## Crystals of space group Pm-3m: calculated refractive index at 589 nm and mean nearest-neighbour distance

Using VASP 6.6.1 with PBEsol, we calculated the refractive index at 589 nm and mean nearest-neighbour distance of 12 crystals of space group Pm-3m, and the results are collected in the table. The mean atomic mass needs no calculation beyond the formula itself.

| crystal | refractive index at 589 nm | mean nearest-neighbour distance (Å) | mean atomic mass (u) |
|---|---|---|---|
| Mg4SeO3 | 2.182 | 2.32 | 28.0 |
| ZrV3N4 | 1.119 | 2.11 | 37.5 |
| Mg4Se3O | 2.731 | 2.62 | 43.8 |
| Zr3VN4 | 0.623 | 2.24 | 47.6 |
| Ca3SnO | 3.698 | 2.59 | 51.0 |
| Y3AlN | 3.625 | 2.56 | 61.5 |
| Cd3HgS4 | 3.546 | 2.71 | 83.3 |
| Zn3PbSe4 | 3.563 | 2.76 | 89.9 |
| CdHg3S4 | 3.880 | 2.73 | 105.3 |
| Lu3AlN | 4.507 | 2.48 | 113.2 |
| ZnPb3Se4 | 4.607 | 2.97 | 125.4 |
| Lu3ScSb4 | 3.602 | 2.98 | 132.1 |

Values of refractive index at 589 nm range from 0.623 for Zr3VN4 up to 4.607 for ZnPb3Se4. Crystals with a higher refractive index at 589 nm mostly have a higher mean atomic mass as well, though not without exceptions.

For Ca3SnO (refractive index at 589 nm 3.698, mean atomic mass 51.0 u) and Zn3PbSe4 (refractive index at 589 nm 3.563, mean atomic mass 89.9 u), the tendency fails: the higher refractive index at 589 nm belongs to Ca3SnO, yet its mean atomic mass is lower. Close in refractive index at 589 nm, at 3.546 and 3.602, the crystals Cd3HgS4 and Lu3ScSb4 still differ markedly in mean atomic mass, with 83.3 u and 132.1 u.